Worked example: density of states near the Fermi level and work function of films with (110) faces

We start with a table of 15 films with (110) faces. Its columns show the density of states near the Fermi level and work function, each calculated with PySCF at the PBE level.

\begin{tabular}{lrrrr}
\hline
crystal & crystal structure & film & DOS within 0.2 eV of the Fermi level (states/eV per atom) & work function (eV) \\
\hline
LaAs(110) & rock salt & 19.7 Å & 0.23 & 3.26 \\
WMoSi4(110) & P4/mmm & 9.1 Å & 0.47 & 4.36 \\
MoSiGe(110) & I4mm & 11.6 Å & 0.53 & 4.30 \\
Sn(110) & I4\_1/amd & 12.6 Å & 0.65 & 4.46 \\
NbAlRu2(110) & P4/mmm & 6.6 Å & 0.75 & 4.84 \\
MoGe2(110) & I4/mmm & 7.1 Å & 0.75 & 4.35 \\
Mo(110) & bcc & 20.1 Å & 0.78 & 4.64 \\
NbW(110) & – & 9 Å, W at the surface & 0.86 & 4.75 \\
SrHg(110) & – & 8 Å, Sr at the surface & 0.89 & 2.73 \\
Ba2SrHg3(110) & – & 8 Å, Ba at the surface & 1.02 & 2.32 \\
RhRe(110) & – & 10 Å, Rh at the surface & 1.22 & 4.95 \\
Ir2Ru5(110) & – & 9 Å, Ir at the surface & 1.28 & 3.07 \\
TaW(110) & CsCl type & 4.6 Å & 1.30 & 4.78 \\
Ru(110) & – & 9 Å, Ru at the surface & 1.31 & 4.26 \\
Nb(110) & – & 9 Å, Nb at the surface & 1.34 & 4.77 \\
\hline
\end{tabular}

Of the crystals in the table, Nb(110) has the highest density of states near the Fermi level, at 1.34 states/eV per atom, and LaAs(110) has the lowest, at 0.23 states/eV per atom. There is no clear link between the work function and the density of states near the Fermi level among these crystals.